The table below covers 13 crystals that contain scandium. For each one it gives the Poisson's ratio and density as I computed them with r2SCAN in the unnamed plane-wave code.

| crystal | Poisson's ratio | density (g/cm³) |
|---|---|---|
| Sc5InN6 (P2/m) | 0.211 | 5.1 |
| Sc3InN4 (Pm-3m) | 0.215 | 5.4 |
| ThSc3 (Cu3Au type) | 0.247 | 5.7 |
| Y3Sc2InP6 (P3m1) | 0.257 | 4.3 |
| ScPdSb (half-Heusler) | 0.298 | 7.1 |
| Sc2O3 (Pnma) | 0.304 | 4.4 |
| Sc2SiGeO7 (Cm) | 0.317 | 3.8 |
| ScGa2InO6 (R3) | 0.319 | 6.0 |
| LaScAl2O6 (P-3m1) | 0.324 | 4.7 |
| ScZnAlO4 (R3m) | 0.327 | 4.4 |
| ScIn5N6 (P31m) | 0.332 | 6.3 |
| Cs2ScInBr6 (Fm-3m) | 0.335 | 3.9 |
| CuScO2 (R-3m) | 0.352 | 4.6 |

The Poisson's ratio tells you little about the density in this table. I don't see a consistent pattern. Of all the entries, ScPdSb comes out with the highest density (7.1 g/cm³), while the lowest density belongs to Sc2SiGeO7 (3.8 g/cm³). Sc2SiGeO7 and ScGa2InO6 are a good example that a similar Poisson's ratio doesn't mean a similar density. The Poisson's ratio values are 0.317 and 0.319, the density values 3.8 g/cm³ and 6.0 g/cm³.